In this experiment the Fermi velocity, Debye temperature, bulk modulus and elastic constant C11 of 7 crystals that contain palladium were computed with PBEsol, and VASP 6.6.1 was used for all runs. The table collects the results.

```
crystal     structure  mean Fermi velocity (×10⁵ m/s)  elastic Debye temperature (K)  bulk modulus (GPa)  C11 (GPa)
PdPtSn2         P-3m1                           8.976                         232.20               133.3        164
LuPd2Pb       Heusler                           6.253                         184.35               115.6        132
NiPd            P-3m1                           2.055                         338.27               206.8        302
ZnAlPd   half-Heusler                          10.314                         186.55               112.4        128
Au3Pd           P-6m2                           8.134                         191.95               180.2        252
ZrPd3      Cu3Au type                           2.582                         382.52               197.3        291
Pd3Mo          I4/mmm                           3.761                         404.98               244.5        333
```

Of all crystals in the table, ZnAlPd has the highest Fermi velocity, at 10.314 ×10⁵ m/s, and NiPd the lowest, at 2.055 ×10⁵ m/s. The elastic constant C11 and the Fermi velocity move mostly in opposite directions: a higher elastic constant C11 usually goes with a lower Fermi velocity. The tendency does not hold for PdPtSn2 compared with LuPd2Pb. With 164 GPa its elastic constant C11 is higher than the 132 GPa of LuPd2Pb, while its Fermi velocity of 8.976 ×10⁵ m/s is higher than 6.253 ×10⁵ m/s.